Using VASP 6.6.1 with rev-vdW-DF2, I calculated the change in volume per atom and density of states near the Fermi level of 10 point defects in crystals that contain platinum, and these are the values.

```
crystal    crystal structure                                           defect  change in volume (%)  DOS within 0.4 eV of the Fermi level (states/eV per atom)
ZrPtSe2S2               P3m1                       Cl-doped, cell of 24 atoms                  0.48                                                        0.2
Pt2Se3S                   Pm                       Rh-doped, cell of 24 atoms                 −1.10                                                        0.2
PtSnSe4                 P2/m                       As-doped, cell of 24 atoms                 −2.46                                                        0.2
TiPtS4                 P-3m1                       Ta-doped, cell of 24 atoms                  1.11                                                        0.3
TiPtSe2S2              P-3m1                        P-doped, cell of 24 atoms                 −1.50                                                        0.3
PtTeSe                  C2/m                                           25% In                  3.67                                                        0.3
Pt2TeSe3                P3m1                                          8.33% I                  2.33                                                        0.4
PtTe                    R-3m  12.5% P, +1% biaxial strain in the (0001) plane                 −0.88                                                        0.5
PdPtTeS                  R3m                        P-doped, cell of 28 atoms                  0.57                                                        0.5
PtMoTeSe3               P3m1                       As-doped, cell of 24 atoms                 −3.34                                                        0.5
```

Of all entries, PtTeSe with 25% In shows the largest change in volume per atom, at 3.67 %, while the smallest change in volume per atom belongs to As-doped PtMoTeSe3, at −3.34 %. Across these crystals, the density of states near the Fermi level shows no clear dependence on the change in volume per atom.